## Calculated band gap on the k-point mesh and net spin moment per atom for crystals that contain zinc

For 9 crystals that contain zinc, the band gap on the k-point mesh and net spin moment per atom were calculated with r2SCAN in VASP 6.6.1 and collected in the table below. Structural relaxation had been carried out earlier with a different method, PBE+U. Gaps under 0.1 eV are given as zero.

```
crystal      structure  gap on the k-point mesh (eV)  net moment per atom (μB)
VZn3B2O8        Pmc2_1                          1.03                      0.07
MnZnGeO4          Pnma                          1.00                      0.00
K3MnZn2F9     P6_3/mmc                          2.75                      0.33
Nb2Mn2Zn2O9      P-3c1                          1.70                      0.00
V8ZnCu3O16          C2                          0.00                      0.03
ZnCrGeO4          Pnma                          0.00                      0.56
TiZnFeO4        P4_122                          0.50                      0.00
K2ZnNiF6        P4/mmm                          3.32                      0.00
V2ZnCuO7            C2                          1.25                      0.09
```

The net spin moment per atom and the band gap on the k-point mesh showed no evident connection among these crystals.